## Lattice parameter a, formation energy and band gap of crystals with the spinel structure

For each of 6 crystals with the spinel structure, the following table gives the lattice parameter a, formation energy and band gap as calculated with SCAN in VASP.

| crystal | a (Å) | formation energy (eV/atom) | band gap (eV) |
|---|---|---|---|
| Al2CdTe4 | 11.77 | -0.438 | 1.07 |
| MgCo2S4 | 9.74 | -0.863 | 1.34 |
| CaCo2S4 | 10.11 | -0.881 | 1.50 |
| Al2CdSe4 | 10.84 | -0.887 | 1.97 |
| ZrSi2N4 | 8.23 | -1.131 | 3.54 |
| Si2GeN4 | 7.88 | -0.862 | 3.65 |

With 3.65 eV, Si2GeN4 shows the largest band gap in the table, while the smallest band gap, 1.07 eV, belongs to Al2CdTe4. Moving to entries with a larger lattice parameter a, one usually finds that the band gap is smaller. This does not hold for Al2CdSe4 compared with MgCo2S4. With a larger lattice parameter a, 10.84 Å versus 9.74 Å, Al2CdSe4 nonetheless has a larger band gap, 1.97 eV versus 1.34 eV.